**Debye temperature, elastic constant C13, elastic constant C11 and bulk modulus of crystals that contain silicon**

All Debye temperature, elastic constant C13, elastic constant C11 and bulk modulus values in the following table come from PBEsol calculations in VASP 6.6.1. The table covers 10 crystals that contain silicon.

\begin{tabular}{lrrrrr}
\hline
crystal & structure & elastic Debye temperature (K) & C13 (GPa) & C11 (GPa) & bulk modulus (GPa) \\
\hline
SiC5 & P-3m1 & 1591.8 & 90.70 & 718.55 & 322 \\
TaSi3C4 & P3m1 & 667.4 & 85.85 & 430.47 & 213 \\
VSi2 & P6\_222 & 813.4 & 79.22 & 395.22 & 188 \\
Co3IrSi4 & R3 & 516.3 & 173.70 & 383.05 & 248 \\
Co3IrSi3Ge & R3 & 476.4 & 165.83 & 357.65 & 234 \\
Co3PtSi4 & R3 & 469.8 & 170.00 & 351.91 & 234 \\
SnSiO4 & I-4m2 & 550.8 & 145.39 & 293.08 & 187 \\
ZrIrSi3 & I4mm & 288.7 & 121.48 & 187.89 & 161 \\
SiGe2 & I4\_1/amd & 415.8 & 49.74 & 158.60 & 77 \\
Si5Sn & I-4m2 & 463.6 & 55.46 & 155.53 & 81 \\
\hline
\end{tabular}

On the whole, Debye temperature rises with elastic constant C11 in this table, though not in every case. Among the exceptions I count Co3IrSi3Ge and SnSiO4. Here the crystal with the higher elastic constant C11, Co3IrSi3Ge (357.65 GPa against 293.08 GPa), has the lower Debye temperature (476.4 K against 550.8 K). ZrIrSi3 and Si5Sn do not follow the tendency either: ZrIrSi3 has the higher elastic constant C11 (187.89 GPa against 155.53 GPa), yet its Debye temperature is lower (288.7 K against 463.6 K). The Debye temperature ranges from 288.7 K for ZrIrSi3 up to 1591.8 K for SiC5.